# Crystals of space group Pmm2 that contain silicon: calculated Young's modulus and Debye temperature

The table below lists the Young's modulus and Debye temperature of 13 crystals of space group Pmm2 that contain silicon, which I calculated with PET-OMat-S in UPET 0.3.1.

| crystal | Young's modulus (GPa) | elastic Debye temperature (K) |
|---|---|---|
| NiPtSiGe | 123.4 | 289.4 |
| NiIrSi2 | 224.4 | 416.9 |
| CoMoSiGe | 130.6 | 345.7 |
| ZrTaSiGe | 111.2 | 277.5 |
| Si5Sn3 | 86.6 | 328.3 |
| CoIrSiGe | 193.7 | 363.9 |
| TiNbW2Si4 | 120.2 | 307.4 |
| ZrTiW2Si4 | 132.8 | 327.4 |
| TiTaMo2Si4 | 171.9 | 401.2 |
| Ni3Cu3Si2 | 145.2 | 391.1 |
| Ni2SiGe | 129.5 | 370.0 |
| Si2SnC | 75.4 | 324.1 |
| La2Pt2SiGe | 62.9 | 184.8 |

In general, a higher Debye temperature goes with a higher Young's modulus in this set, with some exceptions. An example against the trend: Si5Sn3 has a higher Debye temperature than NiPtSiGe, 328.3 K compared with 289.4 K, and still a lower Young's modulus, 86.6 GPa compared with 123.4 GPa. NiIrSi2 has the highest Young's modulus in the table, at 224.4 GPa, and La2Pt2SiGe the lowest Young's modulus, at 62.9 GPa.